For 11 crystals that contain carbon, the Young's modulus and formation energy were calculated with PBEsol using the unnamed code, and the results are gathered in the following table.

```
crystal     structure  Young's modulus (GPa)  formation energy (eV/atom)
Si2C               Cm                  219.6                       0.221
Si4GeSn2C5         Cm                  231.7                       0.271
Zr2AlC       P6_3/mmc                  233.6                      -0.716
SnC         rock salt                  256.7                       1.189
Cr6Cu2CN        Fm-3m                  268.6                       0.030
TaAlMoC         P-6m2                  322.5                      -0.394
Zr6C5N          P-31m                  349.9                      -0.943
VMo7C4           P3m1                  389.7                      -0.202
TiAlCN            R3m                  406.6                      -0.900
Hf2TaC2N        P-3m1                  492.5                      -1.248
Ta3MoC4          Pmmm                  539.0                      -0.490
```

The highest Young's modulus in the table is found for Ta3MoC4, namely 539.0 GPa, and the lowest for Si2C, namely 219.6 GPa. As a rough tendency, rather than a strict rule, the Young's modulus is lower for those crystals whose formation energy is higher. VMo7C4 runs against this tendency: its formation energy of -0.202 eV/atom is higher than that of Zr2AlC (-0.716 eV/atom), yet its Young's modulus, 389.7 GPa, is higher than the 233.6 GPa found for Zr2AlC. Another case runs against the trend. Although the formation energy of Ta3MoC4 is higher than that of Zr6C5N (-0.490 eV/atom versus -0.943 eV/atom), the Young's modulus of Ta3MoC4 is higher, at 539.0 GPa compared with 349.9 GPa.